The table below lists the elastic constant C11, lattice parameter a and density of states near the Fermi level of 10 crystals of the Cu3Au type. All values were calculated with vdW-DF-cx in SIESTA.

| crystal | C11 (GPa) | a (Å) | DOS within 0.2 eV of the Fermi level (states/eV per atom) |
|---|---|---|---|
| Fe3Pt | 190.8 | 3.6782 | 1.1 |
| NbRh3 | 439.5 | 3.8594 | 0.6 |
| TaRh3 | 456.2 | 3.8602 | 0.5 |
| TaIr3 | 579.8 | 3.8931 | 0.4 |
| HfIr3 | 440.3 | 3.9354 | 0.7 |
| YPt3 | 278.1 | 4.0765 | 0.7 |
| ScGa3 | 140.4 | 4.0857 | 0.4 |
| ScAl3 | 179.0 | 4.0998 | 0.3 |
| ScIn3 | 97.1 | 4.4803 | 0.5 |
| YPb3 | 60.8 | 4.8381 | 0.6 |

The elastic constant C11 mostly runs against the lattice parameter a, so that a larger lattice parameter a tends to come with a lower elastic constant C11. This does not hold for TaIr3 and Fe3Pt. Although TaIr3 has the larger lattice parameter a of the two (3.8931 Å against 3.6782 Å), its elastic constant C11 is higher, at 579.8 GPa against 190.8 GPa. Looking at the elastic constant C11 column, TaIr3 comes out on top with 579.8 GPa and YPb3 at the bottom with 60.8 GPa. In the series ScAl3 179.0 GPa, ScGa3 140.4 GPa, ScIn3 97.1 GPa, only one element changes, moving down a group of the periodic table, and the elastic constant C11 falls at each step.